# How crystals of space group P2/m that contain bromine compare in density, lattice parameter c and mean nearest-neighbour distance

The density, lattice parameter c and mean nearest-neighbour distance shown for these 13 crystals of space group P2/m that contain bromine are calculated values, obtained with PBEsol in VASP 6.6.1.

\begin{tabular}{lrrr}
\hline
crystal & density (g/cm³) & c (Å) & mean nearest-neighbour distance (Å) \\
\hline
SnPbPBr & 6.60 & 7.707 & 2.908 \\
Sn2Pb2P2BrCl & 6.42 & 7.618 & 2.892 \\
GaHgSe2Br & 6.22 & 7.802 & 2.620 \\
GaCdSe2Br & 5.30 & 8.080 & 2.601 \\
MnGaSe2Br & 5.10 & 8.003 & 2.541 \\
BaSrBrN & 5.04 & 7.942 & 2.840 \\
MgAgHBr2 & 4.77 & 7.499 & 2.381 \\
AlSbP2Br2 & 4.39 & 7.771 & 2.463 \\
MgCuHBr2 & 4.27 & 7.263 & 2.244 \\
SrCaBrN & 4.17 & 7.445 & 2.657 \\
NaMgHBr2 & 3.33 & 7.444 & 2.467 \\
LiMgHBr2 & 3.23 & 7.428 & 2.326 \\
CaBrCl & 2.85 & 6.582 & 2.769 \\
\hline
\end{tabular}

- Crystals with a larger lattice parameter c tend to have a higher density as well.
- MnGaSe2Br and SnPbPBr do not fit the pattern. The lattice parameter c of MnGaSe2Br, 8.003 Å, is larger than that of SnPbPBr, 7.707 Å, but its density is lower: 5.10 g/cm³ versus 6.60 g/cm³.
- The 3 crystals that contain selenium have a mean lattice parameter c of 7.962 Å, against 7.470 Å for the rest.
- GaHgSe2Br and AlSbP2Br2 have nearly the same lattice parameter c, 7.802 Å and 7.771 Å, yet their densities differ clearly: 6.22 g/cm³ against 4.39 g/cm³.
- Of all the crystals listed, GaCdSe2Br has the largest lattice parameter c (8.080 Å) and CaBrCl the smallest lattice parameter c (6.582 Å).